The values of longitudinal speed of sound, transverse speed of sound, formation energy and bulk modulus shown here for 6 crystals that contain tin were obtained from calculations with PBEsol, run in GPAW.

\begin{tabular}{lrrrr}
\hline
crystal & longitudinal speed of sound (km/s) & transverse speed of sound (km/s) & formation energy (eV/atom) & bulk modulus (GPa) \\
\hline
Ti2GeSnO8 (Cmm2) & 8.210 & 4.45 & -2.3792 & 222.4 \\
TiSnC2 (P-4m2) & 6.356 & 3.11 & 0.3817 & 151.0 \\
Si3Ge4Sn (P-43m) & 5.532 & 3.27 & 0.0585 & 72.8 \\
SiSn (wurtzite) & 5.004 & 2.91 & 0.1464 & 62.4 \\
ZnCdSn2As4 (I-4) & 4.126 & 2.23 & -0.1157 & 58.5 \\
KSnP (P6\_3mc) & 4.010 & 2.35 & -0.3762 & 31.7 \\
\hline
\end{tabular}

The formation energy ranges from −2.3792 eV/atom for Ti2GeSnO8 to 0.3817 eV/atom for TiSnC2. In this table, bulk modulus and formation energy show no clear relation to each other.